The table lists the density of states near the Fermi level and outward shift of the neighbours of 12 point defects in crystals that contain tin. All values were calculated with PBEsol in Quantum ESPRESSO 7.5.

| crystal | crystal structure | defect | DOS within 0.4 eV of the Fermi level (states/eV per atom) | mean outward shift of neighbours (Å) |
|---|---|---|---|---|
| In3Au2Sn | R3m | Au-on-In antisite (site 1 of 3), cell of 24 atoms | 0.34 | 0.054 |
| Zr3Sn | Pm-3n | Sn vacancy, cell of 31 atoms | 1.27 | -0.004 |
| Ni2AuSn | Heusler | Ni-on-Sn antisite, cell of 32 atoms | 0.65 | -0.033 |
| AuPd3Sn2 | P-3m1 | Pd vacancy (14-fold site), cell of 35 atoms | 0.37 | -0.037 |
| Ti2SnBrN3 | P4/mmm | N vacancy (6-fold site), cell of 27 atoms | 0.46 | -0.042 |
| TaSnS2 | P6_3/mmc | Sn vacancy, cell of 31 atoms | 0.37 | -0.047 |
| SnAs | rock salt | As-on-Sn antisite, cell of 32 atoms | 0.36 | -0.080 |
| Ge5Sn | P3m1 | Ge vacancy (site 4 of 5), cell of 23 atoms | 0.25 | -0.430 |
| SiGeSn2 | P3m1 | Ge vacancy (next to 4 Sn), cell of 31 atoms | 0.27 | -0.476 |
| Si3Ge2Sn2C3 | R3m | Ge vacancy (3-fold site), cell of 29 atoms | 0.18 | -0.590 |
| Si3Ge4Sn | R3m | Ge vacancy (site 1 of 4), cell of 31 atoms | 0.18 | -0.594 |
| Sn | diamond | Sn vacancy, cell of 31 atoms | 0.34 | -0.648 |

Where the outward shift of the neighbours is larger, the density of states near the Fermi level is mostly higher too. The Au-on-In antisite in In3Au2Sn and the N vacancy in Ti2SnBrN3 go against this. Although the Au-on-In antisite in In3Au2Sn has the larger outward shift of the neighbours of the two (0.054 Å and -0.042 Å), its density of states near the Fermi level of 0.34 states/eV per atom is lower than the 0.46 states/eV per atom of the N vacancy in Ti2SnBrN3. The Ge vacancy in Ge5Sn and the Sn vacancy in Sn form a further exception. For the Ge vacancy in Ge5Sn the outward shift of the neighbours is -0.430 Å and for the Sn vacancy in Sn it is -0.648 Å, so the Ge vacancy in Ge5Sn has the larger outward shift of the neighbours. Even so, the density of states near the Fermi level of the Ge vacancy in Ge5Sn, 0.25 states/eV per atom, is lower than that of the Sn vacancy in Sn, 0.34 states/eV per atom.